**Table of ionisation energy, band gap and mean nearest-neighbour distance for films that contain barium**

SIESTA calculations with PBEsol gave the ionisation energy, band gap and mean nearest-neighbour distance of the 8 films that contain barium tabulated below.

| crystal | crystal structure | film | ionisation energy (eV) | band gap (eV) | mean nearest-neighbour distance (Å) |
|---|---|---|---|---|---|
| BaLaScHfO6(001) | – | 9 Å, Sc at the surface | 5.621 | 3.64 | 2.114 |
| BaSrI2F2(11-20) | R-3m | 6.4 Å | 5.075 | 3.29 | 2.832 |
| BaLaYHfO6(001) | – | 9 Å, Y at the surface | 4.595 | 3.59 | 2.160 |
| Ba2ZrS4(100) | I4/mmm | 12.3 Å | 4.296 | 0.72 | 2.659 |
| BaSe(001) | rock salt | 16.4 Å | 3.924 | 2.13 | 3.236 |
| BaTe(110) | rock salt | 7.4 Å | 3.154 | 1.04 | 3.420 |
| RbBa2PCl2(11-20) | P-6m2 | 6.7 Å | 1.790 | 0.56 | 3.044 |
| Ba2Si(111) | antifluorite | 13.9 Å | 0.960 | 0.55 | 3.398 |

The band gap is largest for BaLaScHfO6(001) and smallest for Ba2Si(111), at 3.64 eV and 0.55 eV. Band gap and ionisation energy tend to rise together: a larger band gap mostly means a higher ionisation energy. Against this, BaLaYHfO6(001) has a larger band gap than BaSrI2F2(11-20) (3.59 eV against 3.29 eV) but a lower ionisation energy (4.595 eV against 5.075 eV).